I calculated the band gap and mean nearest-neighbour distance of 8 crystals of three elements with PBEsol in Quantum ESPRESSO 7.5 and list the results in the table below. The mean atomic mass is taken from the formula of each crystal and does not come from the computations. Measured band gaps are usually larger than those obtained with PBEsol.

```
crystal  structure  band gap (eV)  mean nearest-neighbour distance (Å)  mean atomic mass (u)
AlPN2          R3m          0.289                                1.824                  21.5
Ti3SnO8       Cmmm          1.700                                1.957                  32.5
MoPb2O5       C2/m          2.662                                1.971                  73.8
GeSn3O8        R-3          0.825                                1.974                  46.4
Zr2TiN3     I4/mmm          0.000                                2.170                  45.4
Rh4AsP        R-3m          0.000                                2.382                  86.3
LiCoAs      P4/nmm          0.000                                2.434                  46.9
InCuTe2       P3m1          0.000                                2.622                 108.4
```

A nearly identical mean nearest-neighbour distance (1.971 Å for MoPb2O5, 1.974 Å for GeSn3O8) does not imply a similar band gap: the values are 2.662 eV and 0.825 eV. Across the table, the mean nearest-neighbour distance and the band gap broadly move in opposite directions. Compare MoPb2O5 and AlPN2. The mean nearest-neighbour distance of MoPb2O5 is larger (1.971 Å against 1.824 Å), but its band gap is larger (2.662 eV against 0.289 eV), contrary to the tendency. Among the crystals, 3 contain oxygen. Their mean band gap is 1.729 eV, compared with 0.058 eV for the others.